### Volume per atom and density for crystals of three elements, as calculated

Calculations with r2SCAN in the unnamed plane-wave code give the volume per atom and density for the 11 crystals of three elements in the table below. The mean atomic mass is not a result of the calculations. It follows directly from the formula of each crystal.

| crystal | structure | volume per atom (Å³) | mean atomic mass (u) | density (g/cm³) |
|---|---|---|---|---|
| KCdSb | P4/nmm | 32.16 | 91 | 4.70 |
| AuTe2I | Pmma | 31.96 | 145 | 7.52 |
| ZnIn2S4 | spinel | 21.51 | 60 | 4.67 |
| Au4GePb | I-4m2 | 20.63 | 178 | 14.32 |
| TiTaNb2 | Heusler | 17.75 | 104 | 9.70 |
| AlBP2 | C2/m | 15.72 | 25 | 2.63 |
| TiReSi | P-62m | 14.27 | 87 | 10.17 |
| Nb2CN | Pm | 11.06 | 53 | 7.95 |
| Sc3GaN4 | C2/m | 10.95 | 33 | 4.94 |
| Si9Ge3N16 | P1 | 10.91 | 25 | 3.78 |
| ScGa3O6 | R-3 | 10.15 | 35 | 5.73 |

Of all the crystals in the table, KCdSb has the largest volume per atom, 32.16 Å³, and ScGa3O6 the smallest, 10.15 Å³. As a rule of thumb, a larger volume per atom goes with a higher mean atomic mass in this table, with some exceptions. One exception: KCdSb has a larger volume per atom than Au4GePb (32.16 Å³ against 20.63 Å³), while its mean atomic mass is lower (91 u against 178 u). A further exception is found for AlBP2 and ScGa3O6. The volume per atom of AlBP2 is larger (15.72 Å³ against 10.15 Å³), but its mean atomic mass of 25 u is lower than the 35 u of ScGa3O6. The mean volume per atom is 10.97 Å³ for the 3 crystals that contain nitrogen and 20.52 Å³ for all the others.